# Point defects in crystals that contain gallium: distance to the site's neighbours, change in volume per atom and substitution energy

SevenNet 0.13.0 was used to calculate the distance to the site's neighbours, change in volume per atom and substitution energy of 15 point defects in crystals that contain gallium with SevenNet-0+D3(BJ), and the results were entered in the table.

```
crystal     crystal structure                                                              defect  mean distance to neighbours (Å)  change in volume (%)  substitution energy (eV)
Al3GaO6                    R3                                          Sn-doped, cell of 40 atoms                            2.074                 3.122                       5.4
Al2Ga3InN6                 Cm                                           P-doped, cell of 24 atoms                            2.319                 5.330                       3.0
GaN               zinc blende                                          Se-doped, cell of 32 atoms                            2.369                 5.213                       2.8
GaInTeSe                  R3m   N-doped, +1% biaxial strain in the (0001) plane, cell of 28 atoms                            1.970                −2.761                       2.0
Ga4Se3S                  P3m1  Fe-doped, +2% biaxial strain in the (0001) plane, cell of 32 atoms                            2.331                −1.280                       1.7
GaAs              zinc blende                                           P-doped, cell of 32 atoms                            2.362                −0.899                       1.2
Ga4TeSe3                 P3m1                                          Hg-doped, cell of 32 atoms                            2.771                 0.683                       1.1
Ga2TeSe                 P-6m2                                          Sb-doped, cell of 32 atoms                            2.599                 0.140                       0.8
Ga3InSe4                 P3m1                                          Si-doped, cell of 32 atoms                            2.407                −0.753                       0.4
Ga6AsP5                    R3                                          Si-doped, cell of 24 atoms                            2.285                −1.273                       0.4
Al2GaSb3                I-4m2                                          Ge-doped, cell of 30 atoms                            2.471                −1.294                       0.3
Al4GaP5                   R3m                                          As-doped, cell of 30 atoms                            2.438                 0.814                       0.3
AlGa3P2N2                P3m1                                          Se-doped, cell of 32 atoms                            2.500                 6.240                      −0.1
GaInSe2                   R3m  Br-doped, +2% biaxial strain in the (0001) plane, cell of 28 atoms                            2.705                 0.349                      −0.3
Ga2SeS                   P3m1                                          Br-doped, cell of 32 atoms                            2.593                −0.008                      −0.4
```

Se-doped AlGa3P2N2 showed the largest change in volume per atom in the table (6.240 %), while the smallest change in volume per atom, −2.761 %, was found for N-doped GaInTeSe. In these data, the distance to the site's neighbours did not follow the change in volume per atom in any recognisable way. A mean change in volume per atom of 5.594 % was found for the 3 crystals that contain nitrogen, compared with −0.263 % for the remainder. The defects were taken as neutral, and their energies were given for atoms exchanged with the pure elements.